The table below lists the mean nearest-neighbour distance, minimum optical phonon frequency and maximum zone-centre phonon frequency without LO shift of 7 crystals of space group I4mm. I calculated all values with MACE-MPA-0 in MACE.

```
crystal    mean nearest-neighbour distance (Å)  min. optical phonon at Γ (cm⁻¹)  max. phonon at Γ, no LO shift (cm⁻¹)
WMoO5                                    1.892                             -108                                 908.3
HfTiPb2O6                                2.072                              -46                                 769.2
Sr3HfSnO7                                2.191                               42                                 694.0
TiTa2SiC2                                2.236                               71                                 534.6
CoPtRuSi6                                2.382                               78                                 340.7
CoPdRuSi6                                2.373                               86                                 352.6
CoNiRuSi6                                2.348                              116                                 359.8
```

The ranking by maximum zone-centre phonon frequency without LO shift is precisely the reverse of the ranking by mean nearest-neighbour distance. I read the negative value among the phonon frequencies as an imaginary frequency. Its presence means the structure is unstable in this form.